Calculated band gaps for crystals that contain indium

For 7 crystals that contain indium, the band gaps were calculated with PW91 using Quantum ESPRESSO. The results are collected in the following table. The geometries were not optimized with the present method. They had been relaxed with PBE in advance. Unlike the other columns, the mean atomic mass is derived from the formula alone and not from the calculations.

| crystal | structure | band gap (eV) | mean atomic mass (u) |
|---|---|---|---|
| Sc3GaIn2N6 | R3 | 1.6 | 43.2 |
| Y2Sc3In2N7 | Imm2 | 1.0 | 45.7 |
| Y5InN6 | C2/m | 0.8 | 53.6 |
| LaIn2BO6 | R32 | 0.6 | 47.5 |
| InAu7O4 | C2/m | 0.3 | 129.8 |
| InAgO2 | R-3m | 0.2 | 63.7 |
| AlIn4P2N3 | R3m | 0.0 | 59.0 |

The band gap and the mean atomic mass show a broad tendency to run in opposite directions. Crystals with a larger band gap mostly have a lower mean atomic mass. Against this tendency, InAu7O4 has a larger band gap than AlIn4P2N3 (0.3 eV and 0.0 eV) but a higher mean atomic mass (129.8 u and 59.0 u).

Separating out the 3 crystals that contain oxygen gives a mean band gap of 0.4 eV for this subset and 0.9 eV for the others. Among the entries, Sc3GaIn2N6 has the largest band gap, at 1.6 eV, and AlIn4P2N3 has the smallest band gap, at 0.0 eV.